The 15 crystals that contain oxygen in the table were treated with PBEsol in VASP 6.6.1, and their volume per atom, maximum atomic spin moment and density are given as calculated.

| crystal | structure | volume per atom (Å³) | max. spin moment of an atom (μB) | density (g/cm³) |
|---|---|---|---|---|
| MnO | Cmc2_1 | 12.04 | 4.0 | 4.892 |
| MgFe2O4 | spinel | 10.54 | 3.6 | 4.500 |
| LaFe2BiO6 | P4/mmm | 11.03 | 2.5 | 8.364 |
| SrMn4O8 | R-3m | 12.45 | 2.4 | 4.466 |
| ZnCoTeO | P3m1 | 17.08 | 2.2 | 6.511 |
| HfTiMo2O8 | Immm | 11.32 | 1.5 | 6.675 |
| VSeO | Cmmm | 13.94 | 1.4 | 5.795 |
| Ba2ZrRuO6 | Fm-3m | 13.58 | 1.4 | 6.881 |
| Cr2CoNiO8 | C2/m | 10.70 | 1.2 | 4.521 |
| Sr2RuSnO6 | P4/mbm | 12.55 | 1.0 | 6.499 |
| Ca2VPtO6 | C2/m | 10.88 | 0.9 | 6.442 |
| LaSc2TiO6 | P-3m1 | 13.13 | 0.9 | 4.713 |
| MgNi2O4 | spinel | 9.80 | 0.7 | 4.977 |
| NaNiO2 | R-3m | 9.73 | 0.7 | 4.848 |
| Sr2RuSnO6 | P4/mmm | 12.67 | 0.4 | 6.435 |

No consistent trend links the maximum atomic spin moment to the volume per atom here. Splitting the table into the 3 crystals that contain nickel and the rest gives a mean maximum atomic spin moment of 0.9 μB for the first group and 1.9 μB for the second.